This page gives calculated birefringence and band gap for 6 crystals that contain bromine. The calculations were done in Quantum ESPRESSO at the LDA level. We relaxed the structures with PBE first and then ran the calculations on them. The mean atomic mass column is taken from the formula rather than from the calculations.

| crystal | structure | birefringence, extraordinary less ordinary index | band gap (eV) | mean atomic mass (u) |
|---|---|---|---|---|
| RbBrO3 | R3m | -0.141 | 3.9 | 42.7 |
| LiBr | wurtzite | 0.009 | 4.5 | 43.4 |
| BaBrF | P4/nmm | -0.025 | 4.6 | 78.7 |
| K2PtBr6 | Fm-3m | 0.000 | 1.0 | 83.6 |
| Ba2IBrF2 | P4mm | -0.046 | 4.2 | 86.6 |
| Cs2PtBr6 | Fm-3m | 0.000 | 1.3 | 104.5 |

The birefringence ranges from -0.141 for RbBrO3 up to 0.009 for LiBr. In this table the mean atomic mass and the birefringence do not seem to be related in any clear way. Compare RbBrO3 and LiBr. Their mean atomic masses are close, 42.7 u and 43.4 u, while their birefringences are clearly apart, -0.141 and 0.009.